### Computed minimum direct gaps of some crystals that contain bismuth

The table collects calculated minimum direct gaps for 9 crystals that contain bismuth. The method was LDA, and the program VASP. The geometries were not relaxed with the method used here but beforehand with rVV10. The mean atomic mass needs no calculation of this kind, since it follows from the formula alone.

| crystal | structure | minimum direct gap (eV) | mean atomic mass (u) |
|---|---|---|---|
| BiSbAs2O8 | Pm | 3.0 | 51 |
| Sr2NbBiO6 | Pmm2 | 2.1 | 57 |
| Ca2NbBiO6 | Pmm2 | 1.9 | 48 |
| NbSn2BiO6 | Pmm2 | 1.7 | 64 |
| NbPb2BiO6 | Pmm2 | 1.5 | 81 |
| Bi4Se3S3 | Pm | 1.0 | 117 |
| ScBiSb2Te6 | Cm | 0.5 | 126 |
| GeBi2Te2S2 | R3m | 0.5 | 116 |
| Bi2TeSe2 | R-3m | 0.4 | 141 |

The minimum direct gap ranges from 0.4 eV for Bi2TeSe2 to 3.0 eV for BiSbAs2O8. As a rule, though not always, the crystals whose mean atomic mass is higher are those whose minimum direct gap is smaller. Not every pair fits, however. For BiSbAs2O8 and Ca2NbBiO6 the mean atomic mass is 51 u and 48 u, and the minimum direct gap is 3.0 eV and 1.9 eV, so the higher mean atomic mass here goes with the larger minimum direct gap.